### Crystals of three elements: estimated Vickers hardness, Poisson's ratio and elastic constant C44

The table lists the estimated Vickers hardness, Poisson's ratio and elastic constant C44 of 6 crystals of three elements, all calculated with PBEsol in VASP 6.6.1.

| crystal | structure | estimated Vickers hardness (GPa) | Poisson's ratio | C44 (GPa) |
|---|---|---|---|---|
| Si7GeC8 | F-43m | 27 | 0.173 | 235.6 |
| Al3P2N | I-4m2 | 8 | 0.287 | 65.4 |
| Ga4SbAs3 | I-42m | 6 | 0.245 | 49.9 |
| Si3Ge2Sn | P3m1 | 7 | 0.229 | 42.2 |
| In4SbP3 | R3m | 4 | 0.317 | 23.4 |
| AlIn4Sb5 | R3m | 3 | 0.290 | 19.3 |

At 235.6 GPa, the elastic constant C44 of Si7GeC8 is the highest in the set. That of AlIn4Sb5, 19.3 GPa, is the lowest. Taken over the whole table, a higher estimated Vickers hardness is mostly found together with a higher elastic constant C44. An exception is Ga4SbAs3 against Si3Ge2Sn: Ga4SbAs3 has the higher elastic constant C44 of the two (49.9 GPa against 42.2 GPa), yet its estimated Vickers hardness of 6 GPa is lower than that of Si3Ge2Sn (7 GPa). Averaged over the 3 crystals that contain antimony, the elastic constant C44 comes to 30.9 GPa. For the others the mean is 114.4 GPa.